For each of the 11 point defects in crystals that contain scandium below, the change in volume per atom and substitution energy were calculated with PET-OMat-S, using UPET 0.3.1.

| crystal | crystal structure | defect | change in volume (%) | substitution energy (eV) |
|---|---|---|---|---|
| LuSc2F9 | Cmmm | Al-doped, cell of 24 atoms | −4.751 | 2.1 |
| YScInN3 | Imm2 | Ga-doped, cell of 30 atoms | −0.980 | −0.2 |
| La3ScGe3 | P-6m2 | Ti-doped, cell of 28 atoms | −0.590 | 0.6 |
| ScAl5N6 | R3 | Zn-doped, cell of 48 atoms | −0.457 | 3.7 |
| Sc3InN4 | I4/mmm | Sn-doped, cell of 32 atoms | −0.348 | 0.3 |
| ScNbSi2O8 | I-4m2 | Ta-doped, cell of 48 atoms | −0.214 | −1.2 |
| ScInTe2 | R3m | Bi-doped, cell of 28 atoms | −0.196 | 1.6 |
| YScIn2N4 | R-3m | Hf-doped, cell of 32 atoms | 0.394 | 0.2 |
| ScPt3 | Cu3Au type | Y-doped, cell of 32 atoms | 1.166 | 0.3 |
| YScN2 | P3m1 | Cd-doped, cell of 36 atoms | 1.233 | 5.5 |
| Sc3ZrN4 | Pm-3m | P-doped, cell of 32 atoms | 3.520 | 3.0 |

No clear trend links the substitution energy to the change in volume per atom among these crystals. The substitution energy ranges from −1.2 eV for Ta-doped ScNbSi2O8 to 5.5 eV for Cd-doped YScN2.

Only neutral defects are considered, and the pure elements serve as the source and sink of atoms for their energies.